Exercise: minimum direct gap, mean nearest-neighbour distance and density of crystals that contain sulfur

Below are 11 crystals that contain sulfur. Their minimum direct gap, mean nearest-neighbour distance and density were computed at the r2SCAN+D4 level with the unnamed code. The mean atomic masses require no calculation. They are taken from the formulas.

| crystal | structure | mean atomic mass (u) | minimum direct gap (eV) | mean nearest-neighbour distance (Å) | density (g/cm³) |
|---|---|---|---|---|---|
| AgSbSeS | R3m | 85 | 1.0 | 2.7762 | 6.375 |
| Sb2S3 | Pnma | 68 | 1.6 | 2.5011 | 4.532 |
| Na3SI | Pm-3m | 46 | 3.2 | 2.8495 | 2.596 |
| Ga2Se2S | Imm2 | 66 | 1.9 | 2.2981 | 4.608 |
| CaCu2S2 | P-3m1 | 46 | 1.7 | 2.4476 | 4.552 |
| Li2MgSiS4 | Pmn2_1 | 24 | 3.8 | 2.2283 | 2.031 |
| Na2SO4 | Fddd | 20 | 6.0 | 1.7203 | 2.734 |
| Ag2S3 | Fdd2 | 62 | 1.1 | 2.2365 | 4.579 |
| H4CSN2 | Pnma | 10 | 3.8 | 1.1406 | 1.496 |
| LiH3CS3 | Pna2_1 | 15 | 2.8 | 1.5007 | 1.331 |
| Cu2SiS3 | Cmc2_1 | 42 | 1.8 | 2.1647 | 4.039 |

There is a general trend between the mean nearest-neighbour distance and the mean atomic mass. It is not strict, but a larger mean nearest-neighbour distance mostly means a higher mean atomic mass. Na3SI and Ga2Se2S run against this tendency. Although Na3SI has the larger mean nearest-neighbour distance (2.8495 Å, compared with 2.2981 Å for Ga2Se2S), its mean atomic mass of 46 u is lower than the 66 u of Ga2Se2S. The mean nearest-neighbour distance ranges from 1.1406 Å for H4CSN2 to 2.8495 Å for Na3SI. So Na3SI has the largest value, and H4CSN2 has the smallest.